### Calculated density of states near the Fermi level and change in volume per atom for point defects in crystals that contain lanthanum

The data set contains 9 point defects in crystals that contain lanthanum. For each, the density of states near the Fermi level and change in volume per atom were calculated with PBE, using SIESTA.

```
crystal    crystal structure                                              defect  DOS within 0.4 eV of the Fermi level (states/eV per atom)  change in volume (%)
LaZn2AlAs             P4/nmm                                              25% Cd                                                      0.336                   4.0
LaCu2Sn2              P4/nmm                                              25% Sb                                                      0.314                  -0.1
La2AuPt                 Amm2                                            12.5% Sr                                                      0.774                   0.6
La                       hcp   6.25% Y, +0.8% biaxial strain in the (0001) plane                                                      1.762                  -0.2
LaYAl4                 F-43m                          Zr-doped, cell of 24 atoms                                                      0.544                  -3.1
LaY2                   P-6m2                                            6.25% Ca                                                      1.739                   0.7
LaAuSn                P6_3mc    25% Li, +1.2% biaxial strain in the (0001) plane                                                      0.236                   0.1
LaCo2Ge2              I4/mmm                                              25% Bi                                                      0.858                   8.8
LaZr3Si4                  Pm  16.7% Nb, −0.75% biaxial strain in the (001) plane                                                      0.436                  -1.3
```

In this table, the change in volume per atom and the density of states near the Fermi level show no clear relation. Values of the density of states near the Fermi level lie between 0.236 states/eV per atom, for LaAuSn with 25% Li, and 1.762 states/eV per atom, for La with 6.25% Y.